**Substitution energy and maximum gap near the Fermi level of point defects in crystals that contain germanium**

The table lists the substitution energy and maximum gap near the Fermi level of 12 point defects in crystals that contain germanium, calculated with r2SCAN in VASP.

| crystal | crystal structure | defect | substitution energy (eV) | max. gap near the Fermi level (eV) |
|---|---|---|---|---|
| SiGe | P3m1 | As-doped, cell of 24 atoms | 0.6 | 0.479 |
| GeSnN2 | Ima2 | Al-doped, cell of 32 atoms | -1.0 | 0.253 |
| Si2Ge | P3m1 | Al-doped, cell of 24 atoms | 0.9 | 0.625 |
| Li2GePbS4 | I-42m | Ga-doped, cell of 32 atoms | 0.5 | 2.565 |
| Zn2SiGeP4 | I-4 | Sn-doped, cell of 32 atoms | 0.8 | 1.437 |
| ZnAg2GeSe4 | I-4 | B-doped, cell of 40 atoms | 1.2 | 0.792 |
| Si5Ge2SnC4 | R3 | Sb-doped, cell of 24 atoms | 1.9 | 0.388 |
| SiGeSnN4 | P2_1/m | Ga-doped, cell of 28 atoms | -0.3 | 2.196 |
| Si5Ge7 | C2 | Sb-doped, cell of 36 atoms | 1.1 | 0.772 |
| Si4Ge | Cm | Mg-doped, cell of 30 atoms | 2.3 | 0.517 |
| Ca3GeO | Pm-3m | P-doped, cell of 40 atoms | 6.3 | 0.292 |
| Mg8SiGe3 | Pm-3m | Bi-doped, cell of 24 atoms | 0.8 | 0.216 |

Of all entries, Ga-doped Li2GePbS4 has the largest maximum gap near the Fermi level, at 2.565 eV, and Bi-doped Mg8SiGe3 the smallest, at 0.216 eV. No clear link between substitution energy and maximum gap near the Fermi level appears in these data. All defects are taken as neutral. Their energies refer to atoms exchanged with the pure elements.